Results on isotopically pure lattice thermal conductivity at 300 K, density and volume per atom for crystals that contain oxygen

Calculations with UPET at the PET-OMAD-S level have now been completed for 7 crystals that contain oxygen, and the table gives their isotopically pure lattice thermal conductivity at 300 K, density and volume per atom.

| crystal | structure | lattice thermal conductivity at 300 K, single isotopes (W/(m K)) | density (g/cm³) | volume per atom (Å³) |
|---|---|---|---|---|
| Bi2SeO2 | I4/mmm | 2 | 9.7 | 18.2 |
| HfO2 | P2_1/c | 12 | 10.3 | 11.3 |
| MgCdO2 | I-42d | 14 | 5.0 | 13.9 |
| NaAlO2 | R-3m | 18 | 3.6 | 9.5 |
| CaO | rock salt | 20 | 3.4 | 13.5 |
| TiSi3O8 | C2/m | 22 | 4.3 | 8.5 |
| Mg2SiO4 | spinel | 31 | 3.5 | 9.4 |

As a rule, a higher density goes along with a lower isotopically pure lattice thermal conductivity at 300 K in this table. For HfO2 and Bi2SeO2, things go the other way: HfO2 leads in density with 10.3 g/cm³ against 9.7 g/cm³, but its isotopically pure lattice thermal conductivity at 300 K is higher, at 12 W/(m K) compared with 2 W/(m K). For density, the range runs from 3.4 g/cm³ for CaO up to 10.3 g/cm³ for HfO2.